# Calculated maximum atomic spin moment and density of states near the Fermi level for crystals that contain lithium

I used VASP with r2SCAN to calculate the maximum atomic spin moment and density of states near the Fermi level of the 8 crystals that contain lithium in this table. I did not relax the structures with the method used for these numbers. They were relaxed with PBE first. The mean atomic mass column comes straight from the formula, not from the calculations.

```
crystal	structure	max. spin moment of an atom (μB)	DOS within 0.2 eV of the Fermi level (states/eV per atom)	mean atomic mass (u)
LiIrF6	R-3	1.3	0.826	39.1
LiRhF6	R-3	1.2	0.768	28.0
BaLiTiH6	F-43m	0.8	0.697	22.0
Li2MnZnO4	P-6m2	3.2	0.459	24.8
LiCoO2	P4/mmm	2.6	0.374	24.5
LiNiO2	P4/mmm	1.3	0.360	24.4
LiScFe2O4	P4/mmm	3.2	0.270	28.4
Li2FeTe2	P-4m2	3.5	0.180	65.0
```

Of all entries, Li2FeTe2 comes out with the largest maximum atomic spin moment (3.5 μB). The smallest maximum atomic spin moment is that of BaLiTiH6, at 0.8 μB. Sorting by density of states near the Fermi level roughly reverses the order by maximum atomic spin moment, since higher densities of states near the Fermi level tend to come with smaller maximum atomic spin moments. An exception is LiIrF6: its density of states near the Fermi level is higher than that of BaLiTiH6 (0.826 states/eV per atom against 0.697 states/eV per atom), yet its maximum atomic spin moment is larger (1.3 μB against 0.8 μB). These are calculated results only. They do not show whether all the crystals can be made, and some have never existed except on paper.